Listed below are the change in volume per atom, maximum atomic spin moment and density of states near the Fermi level of 13 point defects in crystals that contain copper. All values are calculated, with PBEsol as the method and VASP as the program.

| crystal | crystal structure | defect | change in volume (%) | max. spin moment of an atom (μB) | DOS within 0.4 eV of the Fermi level (states/eV per atom) |
|---|---|---|---|---|---|
| AlCoCu | P3m1 | 25% Pt | 2.4 | 1.0 | 0.843 |
| Al2Fe3Cu3 | R-3m | 8.33% Co | -0.3 | 2.4 | 0.818 |
| TlCu2Te2 | I4/mmm | Mn-doped, cell of 25 atoms | 0.8 | 3.5 | 0.352 |
| LaCoCuSi2 | I-4m2 | Zn-doped, cell of 25 atoms | 1.2 | 0.4 | 0.612 |
| NiCu | R-3m | 25% Au | 7.7 | 0.3 | 1.188 |
| Cu | fcc | 3.7% V | 1.2 | 1.8 | 0.420 |
| LiYCu4 | F-43m | Fe-doped, cell of 24 atoms | -0.3 | 2.1 | 0.582 |
| Al2CoCu3 | R-3m | 16.7% Pt | 2.0 | 0.6 | 0.733 |
| Cu2AgPt | Pmm2 | 12.5% Mn | 0.9 | 3.6 | 0.370 |
| CoCu | R-3m | 25% Al | 2.8 | 1.2 | 0.836 |
| Al3Cu5 | C2/m | Fe-doped, cell of 24 atoms | 0.0 | 2.4 | 0.382 |
| NiCu3 | Cu3Au type | 4.17% Mn | 0.5 | 3.4 | 0.499 |
| Cr2CuS4 | spinel | Al-doped, cell of 28 atoms | 2.2 | 2.8 | 0.309 |

The values of maximum atomic spin moment are bounded by those of Cu2AgPt with 12.5% Mn and NiCu with 25% Au, at 3.6 μB and 0.3 μB respectively. Where the maximum atomic spin moment is larger, the density of states near the Fermi level is usually lower. This does not hold for CoCu with 25% Al and Zn-doped LaCoCuSi2. The maximum atomic spin moment is 1.2 μB for CoCu with 25% Al and 0.4 μB for Zn-doped LaCoCuSi2, while the density of states near the Fermi level is 0.836 states/eV per atom and 0.612 states/eV per atom, so the density of states near the Fermi level of CoCu with 25% Al is higher. Averaged over the 4 crystals that contain cobalt, the maximum atomic spin moment is 0.8 μB. For the remaining crystals the mean is 2.5 μB.